Gap between filled and empty levels and maximum atomic spin moment of point defects in crystals that contain oxygen

For 8 point defects in crystals that contain oxygen, the gap between filled and empty levels and maximum atomic spin moment were calculated with optB88-vdW using SIESTA 5.4.2, and the results are collected in the table below. Each structure had already been relaxed with r2SCAN, and these calculations were performed on the resulting geometries.

```
crystal    crystal structure                        defect  gap between filled and empty levels (eV)  max. spin moment of an atom (μB)
La3SO3                   R-3    Sb-doped, cell of 28 atoms                                      0.05                               0.1
ZnO                 wurtzite    Ag-doped, cell of 36 atoms                                      0.00                               0.3
BaNiO2                  Cmcm                        25% Al                                      0.00                               0.4
YNbO4                   P2/c    Mo-doped, cell of 24 atoms                                      0.20                               0.7
VSeO4                 P2_1/c  Se vacancy, cell of 47 atoms                                      0.03                               0.9
Ba2LaRuO6                R-3     F-doped, cell of 30 atoms                                      0.00                               1.8
CoCO3                   R-3c                       12.5% B                                      0.00                               2.7
BiFeO3                   R3c    Li-doped, cell of 40 atoms                                      0.22                               3.6
```

The gap between filled and empty levels and the maximum atomic spin moment do not appear to be related in any consistent way here.